Below, 21 crystals that contain barium are compared by their minimum optical phonon frequency and maximum zone-centre phonon frequency without LO shift. Every entry is a calculated result, obtained with WC in SIESTA.

```
crystal	structure	min. optical phonon at Γ (cm⁻¹)	max. phonon at Γ, no LO shift (cm⁻¹)
BaMoO3	cubic perovskite	148	567.2
BaSi2	CdI2 type	144	405.9
BaSrF4	P4/mmm	109	345.9
BaCuSF	P4/nmm	75	311.3
BaSi2	P4_332	54	374.1
BaGeF6	R-3m	51	582.2
BaCa2PbO	P4/mmm	50	305.6
BaHg2As2	I4/mmm	49	158.0
Ba3SnO	Pm-3m	44	184.9
Ba2YTaO6	C2/m	29	809.5
BaCuSeF	P4/nmm	25	286.9
Ba2BiSbO6	R-3	17	638.2
BaTiSe3	P4mm	-30	259.9
BaMoSe4	I4_1/a	-31	358.3
BaPbBr6	R-3m	-43	168.4
BaInBi	P6_3/mmc	-53	117.6
BaCa2PbS	P4/mmm	-53	329.2
BaCa2PbSe	P4/mmm	-70	295.1
Ba2ZrPbO6	P4/mmm	-72	734.5
BaPbH6	R-3m	-164	1369.5
BaSrPb2O6	Fm-3m	-203	671.3
```

The maximum zone-centre phonon frequency without LO shift ranges from 117.6 cm⁻¹ for BaInBi to 1369.5 cm⁻¹ for BaPbH6. There is no discernible relation between the minimum optical phonon frequency and the maximum zone-centre phonon frequency without LO shift in these data. The series BaCa2PbO 305.6 cm⁻¹, BaCa2PbS 329.2 cm⁻¹, BaCa2PbSe 295.1 cm⁻¹ shows no steady trend in the maximum zone-centre phonon frequency without LO shift as one element moves down its group. The table lists imaginary phonon frequencies as negative numbers. Wherever such a value appears, the structure is unstable in the form considered. Such calculations do not establish that the crystals can be made. Some of them have been described only on paper.